## Results for crystals that contain aluminium: effective electron mass and density

Listed below are the effective electron mass and density of 12 crystals that contain aluminium, as calculated with rev-vdW-DF2 using VASP. The mean atomic mass is not a calculated quantity. It follows directly from the chemical formula.

| crystal | structure | electron mass (mₑ) | mean atomic mass (u) | density (g/cm³) |
|---|---|---|---|---|
| Sc3AlB2N6 | Amm2 | 0.412 | 22.29 | 3.23 |
| Al3B5N8 | Imm2 | 0.804 | 15.44 | 2.52 |
| AlGa2B3N6 | R3 | 0.520 | 23.57 | 3.43 |
| AlInO3 | R3m | 0.264 | 37.96 | 5.69 |
| AlBN2 | Aem2 | 0.543 | 16.45 | 2.70 |
| Al2TeSe | P3m1 | 0.502 | 65.13 | 3.84 |
| AlSb | wurtzite | 0.151 | 74.37 | 4.14 |
| AlGa4InN6 | P3m1 | 0.159 | 42.06 | 5.79 |
| LiAlO2 | P4mm | 0.407 | 16.48 | 2.12 |
| AlGe2SbSe5 | P3m1 | 0.244 | 76.54 | 5.44 |
| AlIn2N3 | Cmcm | 0.097 | 49.77 | 6.16 |
| AlN | wurtzite | 0.303 | 20.49 | 3.23 |

The largest effective electron mass in the table is found for Al3B5N8, at 0.804 mₑ, and the smallest for AlIn2N3, at 0.097 mₑ. In general, a larger effective electron mass is accompanied by a lower density. Counter to this tendency, the density of AlGa2B3N6 (3.43 g/cm³) is higher than that of LiAlO2 (2.12 g/cm³), even though the effective electron mass of AlGa2B3N6 is larger (0.520 mₑ vs 0.407 mₑ).